The following table holds band gaps of 15 crystals that contain oxygen, as computed with SCAN in VASP. We take structures that were relaxed beforehand with PBE, not with the method of these calculations. We take the mean atomic mass from the formula, not from the calculations.

<table>
<tr><th>crystal</th><th>structure</th><th>mean atomic mass (u)</th><th>band gap (eV)</th></tr>
<tr><td>YScO3</td><td>Pnma</td><td>36.4</td><td>5.03</td></tr>
<tr><td>SrHfO3</td><td>Imma</td><td>62.8</td><td>4.43</td></tr>
<tr><td>Ba3Zr2O7</td><td>I4/mmm</td><td>58.9</td><td>3.63</td></tr>
<tr><td>Ba2ZrTiO6</td><td>P4/mmm</td><td>51.0</td><td>2.13</td></tr>
<tr><td>SrTi2PbO6</td><td>P4mm</td><td>48.7</td><td>2.09</td></tr>
<tr><td>Li2MgNb2O7</td><td>I4/mmm</td><td>28.0</td><td>1.90</td></tr>
<tr><td>HfSn3O8</td><td>P-4m2</td><td>55.2</td><td>1.63</td></tr>
<tr><td>ZnSnO3</td><td>R3c</td><td>46.4</td><td>1.55</td></tr>
<tr><td>WO3</td><td>P-42_1m</td><td>58.0</td><td>1.39</td></tr>
<tr><td>BaSn2PbO6</td><td>Fm-3m</td><td>67.8</td><td>1.21</td></tr>
<tr><td>MoSeO2</td><td>P4/mmm</td><td>51.7</td><td>0.00</td></tr>
<tr><td>MnFeBi2O6</td><td>R3</td><td>62.5</td><td>0.00</td></tr>
<tr><td>LiNiO2</td><td>R-3m</td><td>24.4</td><td>0.00</td></tr>
<tr><td>BaCaNb2O6</td><td>P4mm</td><td>45.9</td><td>0.00</td></tr>
<tr><td>AlInO3</td><td>R3m</td><td>38.0</td><td>0.00</td></tr>
</table>

Comparing the mean atomic mass with the band gap across the table reveals no clear pattern. A close match in mean atomic mass (58.9 u for Ba3Zr2O7, 58.0 u for WO3) goes with a clear difference in band gap (3.63 eV against 1.39 eV).